### Crystals of space group P31m that contain nitrogen: calculated longitudinal speed of sound, shear modulus and lattice parameter a

Calculations with PET-MAD-S 1.6 in UPET supply the longitudinal speed of sound, shear modulus and lattice parameter a of 10 crystals of space group P31m that contain nitrogen, and the table collects the results.

| crystal | longitudinal speed of sound (km/s) | shear modulus (GPa) | a (Å) |
|---|---|---|---|
| Ga6As5N | 5.0 | 47 | 6.678 |
| Al2InB3N6 | 8.8 | 80 | 5.071 |
| AlGa3In2N6 | 6.9 | 90 | 5.702 |
| Ta4CN | 5.3 | 128 | 5.357 |
| Zr3Hf3C5N | 6.3 | 132 | 5.677 |
| Al3Ga2BN6 | 9.4 | 138 | 5.275 |
| Al2GaB3N6 | 10.7 | 141 | 4.953 |
| Al3GaB2N6 | 10.6 | 151 | 5.088 |
| Zr3Hf3CN5 | 6.7 | 163 | 5.459 |
| InB5N6 | 11.5 | 236 | 4.729 |

Of all the crystals in the table, Ga6As5N has the largest lattice parameter a, at 6.678 Å, whereas InB5N6 has the smallest lattice parameter a, at 4.729 Å. The table suggests that the longitudinal speed of sound runs against the lattice parameter a, so that a larger lattice parameter a generally goes along with a lower longitudinal speed of sound. AlGa3In2N6 and Ta4CN run against this tendency. AlGa3In2N6 has the larger lattice parameter a (5.702 Å against 5.357 Å), while its longitudinal speed of sound of 6.9 km/s is higher than the 5.3 km/s of Ta4CN. A mean lattice parameter a of 5.023 Å is found for the 5 crystals that contain boron, against 5.775 Å for all the rest.